The table below lists the bulk modulus and birefringence of 9 crystals that contain oxygen, calculated with PBE in VASP.

| crystal | bulk modulus (GPa) | birefringence, extraordinary less ordinary index |
|---|---|---|
| Na2NbSbO6 (R3) | 74.2 | -0.394 |
| Li2NbAsO6 (R3) | 84.9 | -0.415 |
| LaYScAlO6 (R3) | 153.5 | -0.097 |
| CdMoSnO6 (P312) | 102.9 | -0.373 |
| YGaO3 (P6_3/mmc) | 159.5 | -0.006 |
| Sr2ZrHfO6 (P4/mmm) | 158.2 | 0.001 |
| CdAl2O4 (spinel) | 174.0 | 0.000 |
| Mg2SiSnO6 (R3) | 156.9 | -0.112 |
| TiGeO3 (cubic perovskite) | 180.1 | 0.000 |

There is a general tendency for the birefringence to be higher when the bulk modulus is higher. The tendency does not hold for CdAl2O4 and Sr2ZrHfO6: CdAl2O4 has the higher bulk modulus of the two, 174.0 GPa against 158.2 GPa, but its birefringence, 0.000, is lower than that of Sr2ZrHfO6, 0.001. Of the crystals listed, TiGeO3 has the highest bulk modulus, at 180.1 GPa, and Na2NbSbO6 has the lowest, at 74.2 GPa.